Calculated formation energy and volume per atom of crystals that contain titanium

For 21 crystals that contain titanium, the formation energy and volume per atom are given in the following table. The values were obtained from calculations with PET-OMAD-S in UPET. The column of mean atomic mass was not produced by the calculations. It is simply worked out from the formula.

```
crystal,structure,mean atomic mass (u),formation energy (eV/atom),volume per atom (Å³)
Ti2CdPb,I4/mmm,104,-0.017,18.9
TiVMo,Imma,65,0.260,15.5
Ti2GaSi,P6_3/mmc,48,-0.330,16.5
TiNb2B6,R-3m,33,-0.911,8.9
TiPt3,Cu3Au type,158,-0.882,14.8
Ti5CN4,R-3m,31,-1.780,9.4
ZrTi,P-3m1,70,0.052,19.6
Ti2Nb3Si3,P6_3/mcm,57,-0.762,15.4
SrTi2SnS6,P4/mmm,49,-1.164,20.8
TiTaCu2,Heusler,89,0.087,14.3
TiSi5C6,R3,22,-0.178,10.8
Zr2Ti2CN3,R3m,42,-1.687,10.7
TiAl4W,Amm2,57,-0.230,15.3
Ti6AlInC2,P4/mmm,45,-0.640,14.5
TiMoN2,R-3m,43,-1.132,9.6
Ti3Nb2Al3,P6_3/mcm,51,-0.204,17.0
TiGe2,Fddd,64,-0.527,15.5
Hf5Ti5Nb2,Pc,110,0.072,18.9
TiNb2N3,P-6m2,46,-1.463,10.3
ZrTiNb4N6,C2,50,-1.446,10.5
Ti2GaC,P6_3/mmc,44,-0.834,13.3
```

The smallest volume per atom in this set, 8.9 Å³, belongs to TiNb2B6, and the largest volume per atom, 20.8 Å³, belongs to SrTi2SnS6. It can be seen that mean atomic mass and volume per atom mostly rise together: the crystals with a higher mean atomic mass usually have a larger volume per atom. Not all crystals follow the trend, as TiPt3 and SrTi2SnS6 show. The mean atomic mass is higher for TiPt3 (158 u versus 49 u), but the volume per atom of TiPt3, 14.8 Å³, is smaller than that of SrTi2SnS6, 20.8 Å³.